### Crystals of four elements and their minimum direct gaps

Calculations with PBE+D4, run in VASP, provide the minimum direct gaps of the 8 crystals of four elements listed below. Before the calculations, the structures were relaxed with PBE. The mean atomic mass is obtained from the formula, not from the computational results.

```
crystal     structure  mean atomic mass (u)  minimum direct gap (eV)
Zn3TeSeS         P3m1                    72                      0.3
Cd8Te6SeS        Pmm2                   111                      0.5
GaInTeS            Pm                    86                      1.1
Zn2CdSeS2        Imm2                    64                      1.1
MgCdSeS          P3m1                    62                      1.2
MgZn2Cd3S6       P3m1                    57                      1.4
NaBiBr2F2        P4mm                    72                      1.5
AlGaIn2O6          R3                    42                      2.0
```

Of all the entries, AlGaIn2O6 shows the largest minimum direct gap (2.0 eV) and Zn3TeSeS the smallest (0.3 eV). A larger minimum direct gap is usually accompanied by a lower mean atomic mass in this table.

Not every crystal fits. NaBiBr2F2 has a larger minimum direct gap than MgCdSeS (1.5 eV against 1.2 eV), but a higher mean atomic mass (72 u against 62 u). A mean minimum direct gap of 0.6 eV is found for the 3 entries that contain tellurium, against 1.4 eV for the rest of the table.